Using HSE06 as implemented in the unnamed code, the maximum atomic spin moment and density of states near the Fermi level were calculated for 8 point defects in crystals that contain aluminium. The results are shown below. These calculations start from structures that had already been relaxed with r2SCAN.

```
crystal      crystal structure                                    defect  max. spin moment of an atom (μB)  DOS within 0.4 eV of the Fermi level (states/eV per atom)
Al2NiO4                 spinel                Sn-doped, cell of 56 atoms                               1.7                                                       0.13
TaAlCo2                Heusler  far pair of Ir dopants, cell of 32 atoms                               1.5                                                       0.13
Sr2AlMoO6                Fm-3m              Sr vacancy, cell of 39 atoms                               0.3                                                       0.19
Al6Co3NiRu2               Pmmm          C interstitial, cell of 25 atoms                               1.1                                                       0.21
NbAlCo2                Heusler       Co-on-Nb antisite, cell of 32 atoms                               2.3                                                       0.25
TiAlCu2                Heusler                Mn-doped, cell of 32 atoms                               4.2                                                       0.26
Mn3Al10               P6_3/mmc                Co-doped, cell of 26 atoms                               2.7                                                       0.29
Ti3NbAl2N2                P3m1                Mn-doped, cell of 32 atoms                               3.9                                                       0.31
```

The maximum atomic spin moment ranges from 0.3 μB for the Sr vacancy in Sr2AlMoO6 up to 4.2 μB for Mn-doped TiAlCu2. On the whole, a higher density of states near the Fermi level goes with a larger maximum atomic spin moment in this table. Not every pair follows this. Although the C interstitial in Al6Co3NiRu2 has a higher density of states near the Fermi level than Sn-doped Al2NiO4 (0.21 states/eV per atom against 0.13 states/eV per atom), its maximum atomic spin moment is smaller (1.1 μB against 1.7 μB).